The Fermi velocity, density of states near the Fermi level and mean nearest-neighbour distance given here for 19 crystals that contain tantalum came from optB86b-vdW calculations run in VASP. The mean atomic mass was worked out from the formula and was not part of the computed results.

<table>
<tr><th>crystal</th><th>mean Fermi velocity (×10⁵ m/s)</th><th>DOS within 0.2 eV of the Fermi level (states/eV per atom)</th><th>mean atomic mass (u)</th><th>mean nearest-neighbour distance (Å)</th></tr>
<tr><td>TaAlCN (P3m1)</td><td>2.491</td><td>0.499</td><td>58.5</td><td>1.99</td></tr>
<tr><td>TaC (zinc blende)</td><td>6.942</td><td>0.360</td><td>96.5</td><td>2.09</td></tr>
<tr><td>TaVN2 (P-6m2)</td><td>2.898</td><td>0.307</td><td>65.0</td><td>2.12</td></tr>
<tr><td>TaCrN2 (P4/mmm)</td><td>6.218</td><td>0.444</td><td>65.2</td><td>2.12</td></tr>
<tr><td>TaC (P6_3/mmc)</td><td>6.262</td><td>0.420</td><td>96.5</td><td>2.14</td></tr>
<tr><td>TiTaC2 (P4/mmm)</td><td>6.758</td><td>0.302</td><td>63.2</td><td>2.20</td></tr>
<tr><td>TaWC2 (P4/mmm)</td><td>8.207</td><td>0.406</td><td>97.2</td><td>2.20</td></tr>
<tr><td>TaC (rock salt)</td><td>9.504</td><td>0.320</td><td>96.5</td><td>2.23</td></tr>
<tr><td>TaCo3 (Cu3Au type)</td><td>2.599</td><td>0.953</td><td>89.4</td><td>2.55</td></tr>
<tr><td>TaNbAsP (Imm2)</td><td>3.205</td><td>0.174</td><td>94.9</td><td>2.56</td></tr>
<tr><td>TaAl2Cu (I4/mmm)</td><td>2.742</td><td>1.089</td><td>74.6</td><td>2.68</td></tr>
<tr><td>TaAl2Ni (I-4m2)</td><td>3.227</td><td>0.777</td><td>73.4</td><td>2.68</td></tr>
<tr><td>TiTaCu2 (Pmm2)</td><td>3.752</td><td>0.671</td><td>89.0</td><td>2.70</td></tr>
<tr><td>TaRu (CsCl type)</td><td>3.408</td><td>1.528</td><td>141.0</td><td>2.73</td></tr>
<tr><td>TaWMo2 (P2/m)</td><td>7.472</td><td>0.413</td><td>139.2</td><td>2.75</td></tr>
<tr><td>TaPt2 (I4/mmm)</td><td>5.121</td><td>0.417</td><td>190.4</td><td>2.75</td></tr>
<tr><td>TaNbMo2 (P2/m)</td><td>6.077</td><td>0.660</td><td>116.4</td><td>2.75</td></tr>
<tr><td>TaAl (WC type)</td><td>5.741</td><td>0.504</td><td>104.0</td><td>2.86</td></tr>
<tr><td>TaW3 (Cu3Au type)</td><td>3.477</td><td>1.396</td><td>183.1</td><td>2.87</td></tr>
</table>

The mean nearest-neighbour distance ranged from 1.99 Å for TaAlCN to 2.87 Å for TaW3. In most pairs of crystals, the one with the larger mean nearest-neighbour distance also had the higher mean atomic mass.

Not every pair followed it. TaAl2Ni had a larger mean nearest-neighbour distance than TaC (zinc blende) (2.68 Å against 2.09 Å), but a mean atomic mass of 73.4 u, which was lower than the 96.5 u of TaC (zinc blende). TaAl and TaW3 had nearly the same mean nearest-neighbour distance (2.86 Å and 2.87 Å) but clearly different mean atomic masses (104.0 u and 183.1 u).